For this exercise I calculated the density and mean nearest-neighbour distance of 15 crystals of space group R3m that contain sulfur with PET-OMat-S+D3(BJ), running UPET, and collected the results in the table below. Unlike the other columns, the mean atomic mass needs no calculation beyond the formula.

| crystal | mean atomic mass (u) | density (g/cm³) | mean nearest-neighbour distance (Å) |
|---|---|---|---|
| TaCu3SeS3 | 68.34 | 5.64 | 2.3302 |
| Zn4SeS3 | 54.58 | 4.48 | 2.3411 |
| CdZnS2 | 60.48 | 4.52 | 2.3819 |
| WMoS4 | 68.01 | 6.44 | 2.4021 |
| Ga4Se3S | 68.48 | 4.80 | 2.4400 |
| Ga2TeS | 74.78 | 4.83 | 2.4795 |
| KNbS3 | 45.64 | 3.23 | 2.5053 |
| Cd4HgS5 | 81.05 | 5.31 | 2.5408 |
| Hg7Se2S5 | 123.03 | 7.59 | 2.5833 |
| HfSeS | 96.51 | 7.11 | 2.5993 |
| YInSe2S | 78.75 | 5.13 | 2.7091 |
| BiSbS3 | 85.38 | 5.75 | 2.7332 |
| Sb2TeS2 | 87.05 | 5.54 | 2.8218 |
| Bi4Te3S3 | 131.49 | 7.46 | 2.9491 |
| BiSbTe2S | 123.60 | 6.87 | 2.9636 |

Of all entries, BiSbTe2S has the largest mean nearest-neighbour distance, at 2.9636 Å, and TaCu3SeS3 the smallest, at 2.3302 Å. As a rule, where the mean nearest-neighbour distance is larger, the mean atomic mass is higher too. Compare KNbS3 with TaCu3SeS3: with mean nearest-neighbour distance values of 2.5053 Å and 2.3302 Å, the mean nearest-neighbour distance of KNbS3 is larger. Its mean atomic mass, however, is lower, at 45.64 u against 68.34 u. The same happens with BiSbS3 and Hg7Se2S5. Although the mean nearest-neighbour distance of BiSbS3 is larger than that of Hg7Se2S5 (2.7332 Å and 2.5833 Å), the mean atomic mass of BiSbS3 is lower: 85.38 u compared with 123.03 u.